### Calculated mean nearest-neighbour distance and surface energy for films with (110) faces that contain carbon

For 10 films with (110) faces that contain carbon we have calculated the mean nearest-neighbour distance and surface energy with PBEsol, and the runs were done in the unnamed plane-wave code. The results are tabulated below.

```
crystal	crystal structure	film	mean nearest-neighbour distance (Å)	surface energy (J/m²)
TaC(110)	rock salt	14.1 Å	2.1731	3.605
Hf3TiC4(110)	P4/mmm	4.5 Å	2.1621	2.007
Hf2TiC3(110)	I4/mmm	4.5 Å	2.1508	1.990
NbC(110)	rock salt	6.3 Å	2.1214	3.399
TiTaNb2C4(110)	P4mm	8.8 Å	2.1081	1.697
HfTi2CN2(110)	I4/mmm	8.8 Å	2.0692	1.409
TaVC2(110)	P4/mmm	8.6 Å	2.0589	1.626
Ta2V3CN4(110)	I4/mmm	6.3 Å	2.0075	1.424
Si4GeC(110)	P-1	9.2 Å	2.0038	1.893
ZnCN2(110)	I-42d	9.3 Å	1.3963	0.363
```

The highest surface energy in the table belongs to TaC(110) (3.605 J/m²), and the lowest to ZnCN2(110) (0.363 J/m²). Surface energy and mean nearest-neighbour distance broadly go together here: a higher surface energy usually comes with a larger mean nearest-neighbour distance. It does not hold for Si4GeC(110) against HfTi2CN2(110): surface energy 1.893 J/m² against 1.409 J/m², but mean nearest-neighbour distance 2.0038 Å against 2.0692 Å, so the mean nearest-neighbour distance of Si4GeC(110) is smaller.